This table gives calculated density, mean nearest-neighbour distance and minimum direct gap for 17 crystals that contain zinc. The method is PW91, and the program is GPAW. The column of mean atomic masses is derived from the formulas rather than computed.

```
crystal           structure  density (g/cm³)  mean atomic mass (u)  mean nearest-neighbour distance (Å)  minimum direct gap (eV)
Mg3ZnO4               P-6m2              3.7                 25.29                                2.028                    2.715
Zn2SeS                  R3m              4.6                 60.45                                2.385                    1.341
ZrZnF6                Fm-3m              3.4                 33.82                                2.017                    6.426
ZnSn2SeS2              P3m1              3.9                 74.32                                2.556                    1.704
ZnPbS2                 R-3m              6.6                 84.17                                2.698                    0.875
ZnBeSe2                P3m1              4.7                 58.08                                2.307                    2.126
ZnAl2S4              spinel              3.2                 35.37                                2.373                    2.514
Zn4TeSeS2              P3m1              4.8                 66.53                                2.412                    0.243
ZnS                wurtzite              4.0                 48.72                                2.354                    2.058
MgZnO2                 R-3m              5.1                 30.42                                2.132                    2.818
ZnCd3Se4               P3m1              5.3                 89.81                                2.600                    0.537
ZnCdTe2               P-4m2              5.6                108.25                                2.726                    0.733
KZnF3      cubic perovskite              3.9                 32.29                                2.221                    5.354
ZnS             zinc blende              4.0                 48.72                                2.354                    1.995
ZnO             zinc blende              5.5                 40.69                                1.995                    0.665
ZnCd3S4                P3m1              4.5                 66.36                                2.480                    1.151
ZnHgSiTe4               I-4              5.7                114.92                                2.613                    1.091
```

The mean nearest-neighbour distance ranges from 1.995 Å for ZnO to 2.726 Å for ZnCdTe2. The mean nearest-neighbour distance and the mean atomic mass tend to rise together: a larger mean nearest-neighbour distance usually comes with a higher mean atomic mass. ZnAl2S4 and ZnBeSe2 go against the tendency. With 2.373 Å against 2.307 Å, the mean nearest-neighbour distance of ZnAl2S4 is larger, while its mean atomic mass, 35.37 u, is lower than that of ZnBeSe2, 58.08 u.